The density, mean nearest-neighbour distance and density of states near the Fermi level listed here for 8 crystals of space group Cmmm are calculated values (WC, SIESTA).

```
crystal	density (g/cm³)	mean nearest-neighbour distance (Å)	DOS within 0.2 eV of the Fermi level (states/eV per atom)
CaZn2Cu3	6.51	2.58	0.433
Mn3Zn4Ni	8.05	2.57	0.701
Mn3Zn4Cu	8.06	2.58	0.673
Mn3Zn4Ag	8.22	2.61	0.641
In3Ni2Pd	8.67	2.66	0.501
Mn3Zn4Au	9.54	2.62	0.619
AgMo3	10.37	2.70	0.668
Ta3Nb	14.87	2.84	1.421
```

Ta3Nb has the highest density in the table (14.87 g/cm³), and CaZn2Cu3 has the lowest density (6.51 g/cm³). On the whole, the mean nearest-neighbour distance is larger for crystals whose density is higher. The tendency fails for Mn3Zn4Ni compared with CaZn2Cu3. Its density is higher (8.05 g/cm³ against 6.51 g/cm³), but its mean nearest-neighbour distance is smaller (2.57 Å against 2.58 Å). Crystals that contain zinc (5 in the table) average 8.08 g/cm³ in density, while the others average 11.30 g/cm³.